# Density of states near the Fermi level, formation energy and net spin moment per atom in crystals of four elements

With PBEsol in VASP 6.6.1, we calculate the density of states near the Fermi level, formation energy and net spin moment per atom of 10 crystals of four elements and list them below. The formula fixes the mean atomic mass, so no calculation enters it.

```
crystal      structure  DOS within 0.2 eV of the Fermi level (states/eV per atom)  formation energy (eV/atom)  mean atomic mass (u)  net moment per atom (μB)
Li2AlNiO4         C2/m                                                        0.2                     -2.0990                 20.44                     0.125
Rb2ZnCuCl6       P-3m1                                                        0.4                     -1.3178                 51.26                     0.100
NaTiIN             R3m                                                        0.4                     -0.8435                 52.94                     0.218
Ba2VGeS6         P-3m1                                                        0.4                     -1.1882                 59.06                     0.100
MnGaFeCo         F-43m                                                        1.0                     -0.1686                 59.86                     0.763
AlCoNiRu         I-4m2                                                        1.2                     -0.1712                 61.42                     0.589
MnFeNi3Pd3        Pmm2                                                        0.7                     -0.0747                 75.77                     1.202
MnGaCu2Te4         I-4                                                        0.3                     -0.1167                 95.27                     0.500
Fe2Ni2PdPt3       Cmmm                                                        0.9                     -0.1564                115.09                     1.150
CeIn3Cd2Rh       P-4m2                                                        1.2                     -0.3308                116.04                     0.101
```

The net spin moment per atom hardly separates Rb2ZnCuCl6 (0.100 μB) from CeIn3Cd2Rh (0.101 μB), but the formation energy does, with -1.3178 eV/atom against -0.3308 eV/atom. Where the net spin moment per atom is larger, the formation energy tends to be higher too. Compare Li2AlNiO4 and Ba2VGeS6. The net spin moment per atom of Li2AlNiO4 is larger, 0.125 μB against 0.100 μB, but its formation energy is lower: -2.0990 eV/atom against -1.1882 eV/atom. The trend fails for MnGaFeCo and MnGaCu2Te4 too. Here MnGaFeCo carries the larger net spin moment per atom (0.763 μB against 0.500 μB), while the formation energy of MnGaFeCo, -0.1686 eV/atom, is lower than the -0.1167 eV/atom of MnGaCu2Te4. On average, the net spin moment per atom is 1.038 μB for the 3 crystals that contain iron and 0.248 μB for the others.

Calculations of this kind do not tell us whether all of these crystals can be made. Some of them exist only on paper.